For 18 hydrogen interstitials we calculated the maximum shift of a host atom and defect formation energy with SevenNet-0, running SevenNet 0.13.0, and the results are summarised below.

```
crystal    crystal structure                                                                      defect  max. shift of a host atom (Å)  defect formation energy (eV)
HfO2                  Pca2_1                                            H interstitial, cell of 25 atoms                           0.15                         1.636
YTaO4                   P2/c                                            H interstitial, cell of 25 atoms                           0.22                         1.474
Li2S            antifluorite                                            H interstitial, cell of 49 atoms                           0.15                         1.394
MgZn2O3                 P3m1                                            H interstitial, cell of 37 atoms                           0.67                         1.115
Ni2B                  I4/mcm                                            H interstitial, cell of 25 atoms                           0.05                         0.996
ZrHfGe2O8                I-4                                            H interstitial, cell of 25 atoms                           0.19                         0.947
BaZrO3      cubic perovskite                                            H interstitial, cell of 36 atoms                           0.17                         0.937
Si13Ge3                   Cm                                            H interstitial, cell of 33 atoms                           0.32                         0.862
Zr3Hf2N5                C2/m                                            H interstitial, cell of 31 atoms                           0.17                         0.772
Ge2Sn                   P3m1                                            H interstitial, cell of 25 atoms                           0.45                         0.595
Cu2Ir              CdI2 type  H interstitial, −1.5% biaxial strain in the (0001) plane, cell of 28 atoms                           0.08                         0.456
MoSiC2                P6_3mc                                            H interstitial, cell of 33 atoms                           0.04                         0.414
GaInO3                   R32                                            H interstitial, cell of 41 atoms                           0.30                         0.399
In2Ni           antifluorite                                            H interstitial, cell of 25 atoms                           0.13                         0.347
WMo                     Cmmm                                            H interstitial, cell of 33 atoms                           0.11                         0.133
Hf2V2SiGe               P4mm                                            H interstitial, cell of 25 atoms                           0.05                        −0.042
Nb                       bcc                                            H interstitial, cell of 33 atoms                           0.11                        −0.224
Ga2AsN                   R3m                                            H interstitial, cell of 29 atoms                           0.92                        −0.755
```

Knowing the maximum shift of a host atom of a crystal here says little about its defect formation energy. The maximum shift of a host atom ranges from 0.04 Å for the H interstitial in MoSiC2 to 0.92 Å for the H interstitial in Ga2AsN.